Calculated mean nearest-neighbour distance, density and formation energy of crystals that contain indium

Below are 9 crystals that contain indium with their mean nearest-neighbour distance, density and formation energy. The values come from PET-OMAD-S calculations run in UPET 0.3.1. The mean atomic mass is not a calculated result. It follows from the chemical formula.

| crystal | structure | mean nearest-neighbour distance (Å) | mean atomic mass (u) | density (g/cm³) | formation energy (eV/atom) |
|---|---|---|---|---|---|
| InAg6AuS4 | R-3 | 2.54 | 90.6 | 7.7 | 0.028 |
| InTlS2 | I4/mcm | 2.70 | 95.8 | 6.4 | -0.519 |
| GaIn5As6 | Pm | 2.58 | 91.1 | 5.5 | -0.206 |
| AlGa2InSb2As2 | Pm | 2.52 | 84.3 | 5.2 | -0.199 |
| In3B3As2P4 | Cm | 2.12 | 54.2 | 4.8 | 0.121 |
| AlIn3As2P2 | C2 | 2.46 | 72.9 | 4.8 | -0.271 |
| Ga3In2P5 | Imm2 | 2.39 | 59.4 | 4.5 | -0.306 |
| AlGa2In2P5 | Cm | 2.39 | 55.1 | 4.1 | -0.343 |
| LiInS2 | I-42d | 2.43 | 46.5 | 3.4 | -0.949 |

The mean nearest-neighbour distance is largest for InTlS2, at 2.70 Å, and smallest for In3B3As2P4, at 2.12 Å. Where the mean atomic mass is higher, the mean nearest-neighbour distance is mostly larger too. Ga3In2P5 and LiInS2 go against this. Although Ga3In2P5 has the higher mean atomic mass of the two (59.4 u and 46.5 u), its mean nearest-neighbour distance of 2.39 Å is smaller than the 2.43 Å of LiInS2. Such calculations leave open whether every one of these crystals can be made. Some of them exist only on paper.